Crystals of space group R-3m that contain sulfur: formation energy and density

Calculations with LDA in CP2K 2026.2 gave the formation energy and density of 13 crystals of space group R-3m that contain sulfur shown in the table. Mean atomic masses are obtained from the formulas and are independent of the calculations.

| crystal | formation energy (eV/atom) | density (g/cm³) | mean atomic mass (u) |
|---|---|---|---|
| Hg2SeS | -0.156 | 10.098 | 128.05 |
| Co3Sn2S2 | -0.439 | 7.711 | 68.33 |
| Ge2Pb3S5 | -0.484 | 6.990 | 92.72 |
| Cd5TeS4 | -0.509 | 6.511 | 81.79 |
| Sn2SeS | -0.429 | 5.937 | 87.11 |
| NaTlS2 | -0.672 | 5.671 | 72.87 |
| Ge4TeS3 | -0.244 | 5.296 | 64.29 |
| Sn2TeS3 | -0.368 | 5.160 | 76.87 |
| ZnGeS2 | -0.488 | 4.935 | 50.53 |
| Sn2SeS3 | -0.443 | 4.934 | 68.76 |
| Cs2CdS2O6 | -1.760 | 4.867 | 48.94 |
| ZrSn3S8 | -0.742 | 4.385 | 58.65 |
| TiSn3S8 | -0.689 | 4.272 | 55.04 |

In most cases, the higher the density, the higher the mean atomic mass. Co3Sn2S2 departs from the tendency relative to Sn2SeS: density 7.711 g/cm³ against 5.937 g/cm³, mean atomic mass 68.33 u against 87.11 u. Its mean atomic mass is thus lower although its density is higher. Sn2SeS has heavier atoms than Co3Sn2S2 but is still less dense, because each atom occupies more space, 24.36 Å³ compared with 14.72 Å³.

LDA generally underestimates volumes slightly, which makes densities slightly too high.